## Results for crystals that contain tungsten: minimum direct gap and volume per atom

The table lists the minimum direct gap and volume per atom of 8 crystals that contain tungsten, calculated with RPBE in SIESTA 5.4.2.

| crystal | structure | minimum direct gap (eV) | volume per atom (Å³) |
|---|---|---|---|
| TiWO5 | Pmn2_1 | 2.095 | 13.97 |
| TiWO5 | Pm | 1.656 | 13.59 |
| WO3 | ReO3 type | 1.590 | 14.18 |
| WSnO5 | Pmn2_1 | 1.445 | 15.08 |
| WSnO5 | Pm | 1.286 | 14.24 |
| HfWO5 | Pmn2_1 | 1.038 | 14.85 |
| HfWO5 | Pm | 1.012 | 14.25 |
| W2MoO9 | Cmmm | 0.907 | 15.48 |

- The minimum direct gap ranges from 0.907 eV for W2MoO9 to 2.095 eV for TiWO5 (Pmn2_1).
- As the minimum direct gap increases, the volume per atom mostly decreases.
- The tendency fails for WSnO5 (Pmn2_1) and HfWO5 (Pm). Although WSnO5 (Pmn2_1) has the larger minimum direct gap, 1.445 eV against 1.012 eV, its volume per atom of 15.08 Å³ is larger than the 14.25 Å³ of HfWO5 (Pm).

RPBE typically overestimates volumes slightly. The densities are therefore slightly too low.